Calculated density of states near the Fermi level and distance to the site's neighbours of point defects in crystals that contain zirconium

We collect here the density of states near the Fermi level and distance to the site's neighbours of 15 point defects in crystals that contain zirconium. PBE calculations in Quantum ESPRESSO 7.5 provide every value.

| crystal | crystal structure | defect | DOS within 0.4 eV of the Fermi level (states/eV per atom) | mean distance to neighbours (Å) |
|---|---|---|---|---|
| ZrB2 | P6/mmm | Ta-doped, cell of 24 atoms | 0.14 | 2.51 |
| ZrHf7C8 | C2/m | 12.5% N | 0.15 | 2.33 |
| ZrAs2 | Pnma | 12.5% Ge | 0.26 | 2.87 |
| ZrN | I4/mmm | 6.25% C, −0.75% biaxial strain in the (001) plane | 0.32 | 2.28 |
| ZrTaC2 | R-3m | Mn-doped, cell of 28 atoms | 0.34 | 2.25 |
| ZrTeSe | – | 25% Bi, sheet | 0.38 | 3.12 |
| ZrNbCN | P4/mmm | 25% V | 0.42 | 2.18 |
| ZrTiN2 | P4/mmm | 25% Hf | 0.44 | 2.20 |
| Zr2TiPtSi4 | Pm | 25% Zn | 0.47 | 2.69 |
| ZrW2 | cubic Laves | Nb-doped, cell of 24 atoms | 0.54 | 2.73 |
| ZrTiN | Cmmm | 12.5% O | 0.56 | 2.23 |
| Zr3Ti2Si3 | P6_3/mcm | Hf-doped, cell of 32 atoms | 0.60 | 3.13 |
| Zr3O | R-3c | N-doped, cell of 32 atoms | 0.63 | 2.25 |
| Zr2Ni | I4/mcm | 25% Pt | 1.20 | 2.80 |
| ZrHf | R-3m | 6.25% Sc | 1.49 | 3.21 |

- The distance to the site's neighbours ranges from 2.18 Å for ZrNbCN with 25% V to 3.21 Å for ZrHf with 6.25% Sc.
- The density of states near the Fermi level varies from crystal to crystal without any evident link to the distance to the site's neighbours.
- A mean distance to the site's neighbours of 2.22 Å characterizes the 4 crystals that contain nitrogen, while the remaining crystals average 2.72 Å.